On the change in volume per atom and distance to the site's neighbours of point defects in crystals that contain mercury

Calculations with UPET 0.3.1 at the PET-OMat-S level furnish the change in volume per atom and distance to the site's neighbours of the 14 point defects in crystals that contain mercury collected in the following table.

\begin{tabular}{lrrrr}
\hline
crystal & crystal structure & defect & change in volume (\%) & mean distance to neighbours (Å) \\
\hline
Ag5HgSn2 & Pm & 20\% Pb & 12.448 & 3.3291 \\
Cd4HgTe5 & R3m & Sb-doped, cell of 30 atoms & 1.939 & 3.0204 \\
Mg2CdHgTe4 & P3m1 & Bi-doped, cell of 32 atoms & 1.891 & 3.0558 \\
TaHg3 & Cu3Au type & 8.33\% Pb & 1.823 & 3.1112 \\
Mg2ZnCd2HgTe6 & C2 & 25\% In & 1.043 & 2.8934 \\
Ag5Hg & P3m1 & 2.5\% Au & -0.010 & 2.9609 \\
Zn3HgTe2S2 & P3m1 & Sb-doped, cell of 48 atoms & -0.086 & 2.6170 \\
MgCd2Hg2Te5 & I-4m2 & Se-doped, cell of 30 atoms & -1.227 & 2.7500 \\
Mg2Hg2SeS3 & P3m1 & 12.5\% Al & -1.618 & 2.3166 \\
HgTe & zinc blende & Fe-doped, cell of 32 atoms & -1.792 & 2.6517 \\
Cd3HgS4 & P-43m & Cu-doped, cell of 32 atoms & -2.287 & 2.3303 \\
ZnHg2Te3 & C2 & Au-doped, cell of 24 atoms & -2.483 & 2.6448 \\
ZnHg4Se5 & R3m & 25\% Au & -3.544 & 2.6042 \\
Cd3Hg2Te5 & I-4m2 & 20\% As & -4.473 & 2.6738 \\
\hline
\end{tabular}

On the whole, crystals with a larger change in volume per atom also have a larger distance to the site's neighbours, though the tendency is not without exceptions. Compare Mg2Hg2SeS3 with 12.5% Al with Cd3Hg2Te5 with 20% As. With -1.618 % against -4.473 %, Mg2Hg2SeS3 with 12.5% Al has a larger change in volume per atom, yet its distance to the site's neighbours of 2.3166 Å is smaller than the 2.6738 Å of Cd3Hg2Te5 with 20% As. Those crystals that contain sulfur, 3 in number, average 2.4213 Å in distance to the site's neighbours, whereas the rest average 2.8814 Å.